### Table of calculated energy above the bulk and minimum direct gap for single layers

The table below lists the energy above the bulk and minimum direct gap of 8 single layers, calculated at the rev-vdW-DF2 level with Quantum ESPRESSO.

| crystal | energy above the bulk (J/m²) | minimum direct gap (eV) |
|---|---|---|
| Si3C5 | 0.5 | 1.18 |
| Ge3SnAsS2Cl | 0.4 | 0.60 |
| GaInTeSe | 0.3 | 1.36 |
| CdCl2 | 0.2 | 3.79 |
| PtSn2Se5S | 0.3 | 1.11 |
| LuTlPI | 0.3 | 2.73 |
| As5P | 0.5 | 0.44 |
| ZrPtSe2S2 | 0.3 | 0.96 |

Of all entries, CdCl2 shows the largest minimum direct gap, 3.79 eV, and As5P the smallest, 0.44 eV. In general, a larger minimum direct gap goes along with a lower energy above the bulk in this set. For Si3C5 and ZrPtSe2S2 the tendency does not hold. With 1.18 eV, the minimum direct gap of Si3C5 is larger than the 0.96 eV of ZrPtSe2S2, yet its energy above the bulk, 0.5 J/m², is higher than 0.3 J/m². For the 3 crystals that contain sulfur, the mean minimum direct gap amounts to 0.89 eV, whereas the other crystals have a mean of 1.90 eV.